Calculated with PBEsol in VASP: shear modulus and basal-plane Drude plasma energy for 15 crystals of three elements.

```json
[
  {"crystal": "InCu2Sn", "structure": "P-6m2", "shear modulus (GPa)": 32, "basal-plane Drude plasma energy (eV)": 8.35},
  {"crystal": "TiTa2Mo3", "structure": "P4/mmm", "shear modulus (GPa)": 56, "basal-plane Drude plasma energy (eV)": 7.68},
  {"crystal": "NbPtRu2", "structure": "P4/mmm", "shear modulus (GPa)": 174, "basal-plane Drude plasma energy (eV)": 6.26},
  {"crystal": "HfNbB2", "structure": "R-3m", "shear modulus (GPa)": 125, "basal-plane Drude plasma energy (eV)": 6.12},
  {"crystal": "NbAl2Ir", "structure": "P4/mmm", "shear modulus (GPa)": 76, "basal-plane Drude plasma energy (eV)": 6.07},
  {"crystal": "TiTa3N2", "structure": "P3m1", "shear modulus (GPa)": 124, "basal-plane Drude plasma energy (eV)": 4.84},
  {"crystal": "TaMoN", "structure": "R3m", "shear modulus (GPa)": 83, "basal-plane Drude plasma energy (eV)": 4.82},
  {"crystal": "VWN", "structure": "R3m", "shear modulus (GPa)": 99, "basal-plane Drude plasma energy (eV)": 4.53},
  {"crystal": "AlCo2Ge2", "structure": "P-3m1", "shear modulus (GPa)": 73, "basal-plane Drude plasma energy (eV)": 4.30},
  {"crystal": "BaMgGa3", "structure": "I-4m2", "shear modulus (GPa)": 33, "basal-plane Drude plasma energy (eV)": 4.26},
  {"crystal": "Al3Fe2Ni", "structure": "P-3m1", "shear modulus (GPa)": 125, "basal-plane Drude plasma energy (eV)": 4.21},
  {"crystal": "CrMoC2", "structure": "P-3m1", "shear modulus (GPa)": 242, "basal-plane Drude plasma energy (eV)": 4.14},
  {"crystal": "HfNbGe2", "structure": "P4/mmm", "shear modulus (GPa)": 55, "basal-plane Drude plasma energy (eV)": 4.09},
  {"crystal": "AlCuPt2", "structure": "P4/mmm", "shear modulus (GPa)": 94, "basal-plane Drude plasma energy (eV)": 3.71},
  {"crystal": "SrFe2P2", "structure": "I4/mmm", "shear modulus (GPa)": 65, "basal-plane Drude plasma energy (eV)": 3.43}
]
```

The basal-plane Drude plasma energy of InCu2Sn, 8.35 eV, is the highest in the table. That of SrFe2P2, 3.43 eV, is the lowest. No clear relation between shear modulus and basal-plane Drude plasma energy shows in this table.